# Substitution energy and change in volume per atom of point defects in crystals that contain calcium

Below are 6 point defects in crystals that contain calcium. For each one the table gives the substitution energy and change in volume per atom, as calculated with SevenNet-l3i5+D3(BJ) in SevenNet.

```json
[
  {"crystal": "CaCl2", "crystal structure": "R-3m", "defect": "S-doped, cell of 48 atoms", "substitution energy (eV)": 2.6, "change in volume (%)": -5.0},
  {"crystal": "CaHF", "crystal structure": "half-Heusler", "defect": "Y-doped, cell of 24 atoms", "substitution energy (eV)": 0.1, "change in volume (%)": 0.3},
  {"crystal": "CaP", "crystal structure": "P-62m", "defect": "Sn-doped, cell of 36 atoms", "substitution energy (eV)": 1.6, "change in volume (%)": 2.2},
  {"crystal": "Ca3PbO", "crystal structure": "Pm-3m", "defect": "P-doped, cell of 35 atoms", "substitution energy (eV)": 4.8, "change in volume (%)": 3.4},
  {"crystal": "Ca3GeO", "crystal structure": "Pm-3m", "defect": "Se-doped, cell of 40 atoms", "substitution energy (eV)": 5.1, "change in volume (%)": 5.2},
  {"crystal": "Ca3BN3", "crystal structure": "P4/mmm", "defect": "Si-doped, cell of 28 atoms", "substitution energy (eV)": 4.8, "change in volume (%)": 6.5}
]
```

The largest change in volume per atom in the table belongs to Si-doped Ca3BN3 (6.5 %). The smallest change in volume per atom belongs to S-doped CaCl2 (-5.0 %). Crystals with a larger change in volume per atom tend to have a higher substitution energy as well, though there are exceptions. Exceptions exist. For Y-doped CaHF, the change in volume per atom is 0.3 % and the substitution energy 0.1 eV, for S-doped CaCl2 they are -5.0 % and 2.6 eV, so the change in volume per atom of Y-doped CaHF is larger while its substitution energy is lower. These are neutral defects, and each energy assumes atoms are exchanged with the pure elements.